We calculate formation energy and volume per atom for 15 crystals of space group Pmmm with SevenNet-0, using SevenNet 0.13.0, and list them below. The atomic mass column needs no calculation. Each value derives from the formula.

```json
[
  {"crystal": "Ti3GeO8", "formation energy (eV/atom)": -2.7029, "mean atomic mass (u)": 28.7, "volume per atom (Å³)": 10.5},
  {"crystal": "CoNiPd2Si8", "formation energy (eV/atom)": -0.3479, "mean atomic mass (u)": 46.3, "volume per atom (Å³)": 14.8},
  {"crystal": "TiGe3O8", "formation energy (eV/atom)": -2.0016, "mean atomic mass (u)": 32.8, "volume per atom (Å³)": 10.0},
  {"crystal": "Pb4Te2SeS", "formation energy (eV/atom)": -0.4528, "mean atomic mass (u)": 149.4, "volume per atom (Å³)": 32.2},
  {"crystal": "NiCuPd4Sn2", "formation energy (eV/atom)": -0.3766, "mean atomic mass (u)": 98.2, "volume per atom (Å³)": 15.6},
  {"crystal": "BaSrZrNbO6", "formation energy (eV/atom)": -2.9993, "mean atomic mass (u)": 50.5, "volume per atom (Å³)": 14.5},
  {"crystal": "BaSrHfTiO6", "formation energy (eV/atom)": -3.2699, "mean atomic mass (u)": 54.7, "volume per atom (Å³)": 13.6},
  {"crystal": "ZrGe3O8", "formation energy (eV/atom)": -2.0024, "mean atomic mass (u)": 36.4, "volume per atom (Å³)": 10.7},
  {"crystal": "Ba3HfF10", "formation energy (eV/atom)": -3.7780, "mean atomic mass (u)": 55.7, "volume per atom (Å³)": 16.0},
  {"crystal": "Cd3Pb3Te5S", "formation energy (eV/atom)": -0.3408, "mean atomic mass (u)": 135.7, "volume per atom (Å³)": 30.8},
  {"crystal": "MnFe2Co", "formation energy (eV/atom)": -0.0560, "mean atomic mass (u)": 56.4, "volume per atom (Å³)": 11.5},
  {"crystal": "Ba2YCu3O7", "formation energy (eV/atom)": -1.8517, "mean atomic mass (u)": 51.2, "volume per atom (Å³)": 13.7},
  {"crystal": "ZrTiO4", "formation energy (eV/atom)": -3.1392, "mean atomic mass (u)": 33.8, "volume per atom (Å³)": 12.1},
  {"crystal": "HfGe3O8", "formation energy (eV/atom)": -2.0782, "mean atomic mass (u)": 43.7, "volume per atom (Å³)": 10.5},
  {"crystal": "BaSrTiSnO6", "formation energy (eV/atom)": -2.6882, "mean atomic mass (u)": 48.8, "volume per atom (Å³)": 13.5}
]
```

Sorting by volume per atom roughly sorts by mean atomic mass too: the larger the volume per atom, the higher the mean atomic mass, on the whole. Compare CoNiPd2Si8 with MnFe2Co: the volume per atom of CoNiPd2Si8 is larger at 14.8 Å³ (against 11.5 Å³), but its mean atomic mass of 46.3 u is lower than the 56.4 u of MnFe2Co. Of all entries, Pb4Te2SeS has the largest volume per atom, 32.2 Å³, and TiGe3O8 the smallest, 10.0 Å³.